## Calculated mean nearest-neighbour distance, band gap and formation energy of crystals that contain sulfur

Below are the mean nearest-neighbour distance, band gap and formation energy of 20 crystals that contain sulfur. All values come from PBEsol calculations run in VASP 6.6.1. The band gaps given here come from PBEsol, which usually yields values below measured gaps.

| crystal | structure | mean nearest-neighbour distance (Å) | band gap (eV) | formation energy (eV/atom) |
|---|---|---|---|---|
| Sn5Te2S3 | R-3m | 2.96 | 0.0 | -0.3734 |
| RbBiS2 | R-3m | 2.95 | 1.3 | -0.8098 |
| Sn3TeSeS | I4mm | 2.84 | 0.0 | -0.3547 |
| Al2TeS | P4/mmm | 2.76 | 0.0 | -0.2855 |
| Bi2Se2S | Pnma | 2.75 | 1.1 | -0.3617 |
| Tl2Ag2SnS4 | Ibam | 2.61 | 1.0 | -0.2809 |
| TiSn3TeSe3S4 | Cm | 2.56 | 0.0 | -0.5232 |
| Y2MgS4 | spinel | 2.55 | 1.7 | -1.9241 |
| Mg5Cd2Hg3TeSeS8 | Pm | 2.50 | 0.3 | -0.8048 |
| HgS | P6_3/mmc | 2.50 | 0.0 | -0.0850 |
| CsLiMoS4 | F-43m | 2.49 | 1.5 | -0.7724 |
| Zn2Cd2TeSe2S | P2 | 2.47 | 0.6 | -0.5455 |
| TiNbS4 | R-3m | 2.45 | 0.0 | -0.9076 |
| NbS2 | I4_1/amd | 2.41 | 0.0 | -0.9528 |
| Zn3CdSe2S2 | Cmm2 | 2.39 | 1.2 | -0.6804 |
| Cu2AgSbS4 | I-42m | 2.32 | 0.0 | -0.2069 |
| HfBeAg2S4 | I-42m | 2.25 | 1.8 | -0.7538 |
| MoSnS5 | Pmn2_1 | 2.25 | 0.0 | -0.1541 |
| Fe2S3 | R-3c | 2.21 | 0.0 | -0.5785 |
| Cd3S3O10 | P2_1 | 1.66 | 3.5 | -1.3436 |

Of all entries, Sn5Te2S3 has the largest mean nearest-neighbour distance (2.96 Å) and Cd3S3O10 the smallest (1.66 Å). Sorting the crystals by mean nearest-neighbour distance reveals no clear pattern in the formation energy. At nearly equal mean nearest-neighbour distance, 2.55 Å for Y2MgS4 and 2.50 Å for Mg5Cd2Hg3TeSeS8, the two crystals differ clearly in formation energy, with -1.9241 eV/atom and -0.8048 eV/atom.